The volume per atom, formation energy, minimum direct gap and density of 6 crystals of two elements were calculated with LDA by means of VASP. The values are reported in the table below.

| crystal | volume per atom (Å³) | formation energy (eV/atom) | minimum direct gap (eV) | density (g/cm³) |
|---|---|---|---|---|
| Ga2Te3 (Cc) | 29.71 | -0.2491 | 0.503 | 5.838 |
| BN (Fmm2) | 8.77 | -1.5377 | 4.416 | 2.351 |
| SiC (Pnnm) | 10.68 | 0.1013 | 1.702 | 3.118 |
| AlAs (zinc blende) | 22.48 | -0.4676 | 1.965 | 3.763 |
| Si5Sn (Imm2) | 21.75 | 0.0640 | 0.481 | 3.297 |
| Si5Ge (Imm2) | 20.15 | 0.0031 | 0.912 | 2.926 |

At one end of the range lies Ga2Te3, with a volume per atom of 29.71 Å³, and at the other end lies BN, with a volume per atom of 8.77 Å³. As a rule, though not without exceptions, the crystals with the larger volumes per atom are also those with the higher densities. An exception is provided by Si5Ge and SiC. The volume per atom is larger for Si5Ge, at 20.15 Å³ compared with 10.68 Å³, yet the density of Si5Ge is lower, at 2.926 g/cm³ compared with 3.118 g/cm³. Density is given by the mean atomic mass over the volume per atom. If the mass is expressed in u and the volume in Å³, a factor of 1.6605 converts the result to g/cm³.

Compared with measurement, LDA usually yields slightly smaller volumes and therefore slightly higher densities.